For 15 point defects in crystals that contain sulfur, the change in volume per atom and substitution energy given here come from r2SCAN calculations run in VASP.

| crystal | crystal structure | defect | change in volume (%) | substitution energy (eV) |
|---|---|---|---|---|
| Hg2SeS | P3m1 | Br-doped, cell of 36 atoms | 1.49 | -0.25 |
| MgCdS2 | P3m1 | P-doped, cell of 36 atoms | 0.54 | 3.36 |
| YS | rock salt | Cl-doped, cell of 32 atoms | 0.29 | 1.78 |
| Cd3Hg3Se4S2 | P3m1 | Br-doped, cell of 36 atoms | 1.55 | -0.07 |
| Cu2HgSnS4 | I-42m | Ga-doped, cell of 32 atoms | -1.75 | -0.78 |
| TaCuS3 | Pnma | W-doped, cell of 40 atoms | -0.83 | 2.17 |
| Zn2CdS3 | P3m1 | Sb-doped, cell of 24 atoms | 1.23 | 3.15 |
| CdS | zinc blende | Gd-doped, cell of 32 atoms | 2.36 | -1.87 |
| KPt2S3 | R-3m | Se-doped, cell of 24 atoms | 0.79 | 0.16 |
| TaSnS2 | P6_3/mmc | Se-doped, cell of 32 atoms | 0.76 | 0.57 |
| MgHg2Te2S | P3m1 | V-doped, cell of 24 atoms | -0.19 | 1.57 |
| Re3MoTe4S4 | R3m | P-doped, cell of 24 atoms | 0.06 | 0.83 |
| Zn2SeS | R3m | Cl-doped, cell of 32 atoms | 2.32 | 1.85 |
| Cr2HgS4 | spinel | Ga-doped, cell of 28 atoms | -1.54 | -0.75 |
| Cd3HgSeS3 | R3m | Al-doped, cell of 32 atoms | -0.69 | -1.42 |

No clear link between substitution energy and change in volume per atom appears among these crystals. For the 6 crystals that contain mercury, the mean substitution energy comes to -0.28 eV, while the other crystals give 1.33 eV.

The defects are neutral, and their energies are for atoms exchanged with the pure elements.